The minimum direct gaps of crystals that contain strontium

Calculations with LDA (VWN) in FLEUR MaX-R8.1 have given us the minimum direct gaps of 11 crystals that contain strontium, which are set out in the table below. The geometries entering these calculations come from an earlier relaxation with PBE. No calculation stands behind the mean atomic mass, which we obtained from the formula of each crystal.

| crystal | mean atomic mass (u) | minimum direct gap (eV) |
|---|---|---|
| SrMgI4 (R-3m) | 103.3 | 2.03 |
| Sr2TaInN4 (C2/m) | 65.9 | 1.03 |
| Sr3PbF8 (Cmmm) | 51.8 | 5.16 |
| Sr2SnO4 (I4/mmm) | 51.1 | 2.82 |
| Sr2ZrSnO6 (P4/mmm) | 48.1 | 2.68 |
| Sr2MgWO6 (I4/m) | 47.9 | 2.91 |
| Sr2NbGaO6 (Fm-3m) | 43.4 | 3.28 |
| SrMgCl4 (R-3m) | 42.3 | 4.01 |
| Sr2ZrTiO6 (I4/m) | 41.0 | 2.55 |
| SrTiO3 (P6_3/mmc) | 36.7 | 1.72 |
| SrMgH4 (Cmc2_1) | 19.3 | 2.97 |

We see no clear relation between the minimum direct gap and the mean atomic mass in this table. Of all the entries, Sr3PbF8 shows the largest minimum direct gap, namely 5.16 eV, and Sr2TaInN4 the smallest, namely 1.03 eV.